The table below lists the shear modulus, elastic constant C12, volume per atom and elastic constant C44 of 8 crystals that contain nitrogen, which I calculated with PBE in GPAW 26.7.0.

```
crystal,shear modulus (GPa),C12 (GPa),volume per atom (Å³),C44 (GPa)
Hf5SiN8 (F-43m),107.03,165,12.617,109.92
Ge3N4 (Fd-3m),160.48,152,10.285,214.24
Si5PbN8 (R-3m),180.45,128,9.643,171.84
ZnSiN2 (P3m1),91.50,115,10.787,72.36
InN (wurtzite),53.63,95,15.967,47.41
Al2InAs2N (I-4m2),36.13,62,19.648,41.45
Sc2AlN3 (I4/mmm),158.26,56,10.611,179.60
Ca3AsN (Pm-3m),51.69,22,21.722,48.06
```

In terms of volume per atom, Ca3AsN was at the top with 21.722 Å³ and Si5PbN8 at the bottom with 9.643 Å³. Crystals with a larger volume per atom mostly had a lower shear modulus.

One exception was Hf5SiN8: its volume per atom was larger than that of ZnSiN2 (12.617 Å³ against 10.787 Å³), yet its shear modulus was higher (107.03 GPa against 91.50 GPa). Taking only the 3 crystals that contain silicon, I got a mean volume per atom of 11.016 Å³. The others gave a mean of 15.647 Å³.